### Calculated values of band gaps for crystals that contain tin

For 13 crystals that contain tin, the band gaps were calculated with HSE06 using VASP 6.6.1, and the results are given in the table. The calculations were carried out on structures that had already been relaxed with r2SCAN. The column of mean atomic masses is given by the formula of each crystal rather than by the calculations.

```
crystal           structure  band gap (eV)  mean atomic mass (u)
Cu4SiSnTe6               Cm            0.0                    97
MnPd2Sn             Heusler            0.0                    97
AuSn              CsCl type            0.0                   158
NbSnPb2O6            P4/mmm            0.0                    72
In2Sn          antifluorite            0.0                   116
CdHgSn2Se2             Pccm            0.0                   118
Ge4Sn3Te6Se              Cm            0.6                   107
CsLaSn2O6            P4/mmm            2.5                    61
BaSn2PbO6              Pmm2            2.6                    68
CdSnO3                  R-3            2.7                    56
ZrZn4SiGeSnN8            P1            3.1                    43
Hf2TiSnO8             I-42m            3.8                    54
CaSnO3                  R-3            4.7                    41
```

In most cases, the band gap is smaller where the mean atomic mass is higher. An exception to this tendency is provided by Ge4Sn3Te6Se and NbSnPb2O6: Ge4Sn3Te6Se has the higher mean atomic mass of the two (107 u against 72 u), yet its band gap (0.6 eV) is larger than that of NbSnPb2O6 (0.0 eV). The 6 crystals that contain oxygen have a mean band gap of 2.7 eV, compared with 0.5 eV for the remaining crystals.